The entries in the table are the volume per atom and Fermi velocity of 17 crystals that contain thallium, computed with r2SCAN in GPAW. The column with the mean atomic mass is taken from the formula of each crystal rather than computed.

```
crystal      structure  mean atomic mass (u)  volume per atom (Å³)  mean Fermi velocity (×10⁵ m/s)
Li2TlCd          F-43m                 82.67                19.518                           11.28
TlSe          P6_3/mmc                141.68                33.080                            5.73
TlSe       zinc blende                141.68                36.686                            4.51
CaTl         CsCl type                122.23                28.639                           10.08
LiTl             Fd-3m                105.66                21.680                            7.69
HfTlIrRu         F-43m                169.04                17.071                            3.99
TlAgSe2          I-4m2                117.55                25.107                            5.12
Ca2LiTl        Heusler                 72.87                28.404                            3.73
TlBi2           P6/mmm                207.45                32.121                           10.63
YTl3        Cu3Au type                175.51                26.275                            7.10
TlSe         rock salt                141.68                26.974                            7.88
ScTlGe    half-Heusler                107.32                25.250                            4.46
GaTlTeSe          P4mm                120.17                27.505                            7.10
LiMg2Tl        Heusler                 64.98                20.537                            7.18
TlAs2           P6/mmm                118.07                22.961                           10.18
LaTl3       Cu3Au type                188.01                28.569                            6.39
TlAuSe2          I-4m2                139.82                25.822                            3.98
```

The highest Fermi velocity in the table belongs to Li2TlCd (11.28 ×10⁵ m/s), the lowest to Ca2LiTl (3.73 ×10⁵ m/s). Between the volume per atom and the Fermi velocity there is no clear relation in this table.